### Mean nearest-neighbour distance and density of crystals of space group Pmm2 that contain phosphorus

Here you will find calculated values of the mean nearest-neighbour distance and density for 13 crystals of space group Pmm2 that contain phosphorus. The calculations were done with PBEsol in VASP 6.6.1. The mean atomic mass depends only on the formula and is listed for reference, not as a calculated result.

\begin{tabular}{lrrr}
\hline
crystal & mean nearest-neighbour distance (Å) & density (g/cm³) & mean atomic mass (u) \\
\hline
AlIn3Sb2PN & 2.411 & 5.6 & 82.49 \\
Al3GaAsP3 & 2.381 & 3.2 & 39.81 \\
LuGaAsP & 2.484 & 5.7 & 87.65 \\
BaPbPBr & 2.891 & 4.4 & 113.85 \\
TaNb3AsP3 & 2.525 & 8.2 & 78.44 \\
CdHgPBr & 2.532 & 6.0 & 105.97 \\
AlIn3As2P2 & 2.491 & 4.8 & 72.90 \\
Al3BAs2P2 & 2.282 & 3.3 & 37.94 \\
Co2Ni2AsP3 & 2.281 & 6.8 & 50.39 \\
MgInP2C2 & 1.956 & 3.8 & 37.52 \\
AlGaIn2SbP3 & 2.467 & 4.5 & 67.63 \\
Al3InSbP3 & 2.444 & 3.6 & 51.31 \\
Ga2In2As3P & 2.471 & 5.3 & 78.10 \\
\hline
\end{tabular}

The mean nearest-neighbour distance ranges from 1.956 Å for MgInP2C2 to 2.891 Å for BaPbPBr. There is a tendency, with some exceptions, for the mean atomic mass to be higher in crystals where the mean nearest-neighbour distance is larger.

Not every pair follows the trend. AlIn3As2P2, whose mean nearest-neighbour distance is larger than that of AlIn3Sb2PN (2.491 Å versus 2.411 Å), has a mean atomic mass of 72.90 u, which is lower than the 82.49 u found for AlIn3Sb2PN. AlIn3Sb2PN and Al3InSbP3 have nearly the same mean nearest-neighbour distance (2.411 Å and 2.444 Å), but clearly different values of the mean atomic mass: 82.49 u and 51.31 u.